**Calculated formation energy and density of crystals that contain tungsten**

The following table holds the formation energy and density of 9 crystals that contain tungsten. The values come from calculations in UPET with PET-MAD-S 1.6.

| crystal | formation energy (eV/atom) | density (g/cm³) |
|---|---|---|
| ReW4 (C2/m) | 0.0224 | 19.52 |
| TaWN2 (Pmc2_1) | -0.7522 | 15.62 |
| Hf3TaWC5 (Imm2) | -0.8129 | 13.72 |
| NbW2Ge6 (C222) | 0.0046 | 10.80 |
| Nb2WCN2 (C2) | -0.8290 | 10.51 |
| TiWSn4 (Fdd2) | 0.0422 | 9.21 |
| ZrTi2WGe4 (I-4m2) | -0.2273 | 7.77 |
| Ti6WMoC2N2 (C2) | -0.9674 | 6.80 |
| Li2WGeS6 (R3) | -0.7348 | 4.02 |

Ordering the crystals by density gives no recognisable order in the formation energy. Splitting the table gives 3 crystals that contain carbon, with a mean formation energy of -0.8698 eV/atom. The other crystals average -0.2742 eV/atom.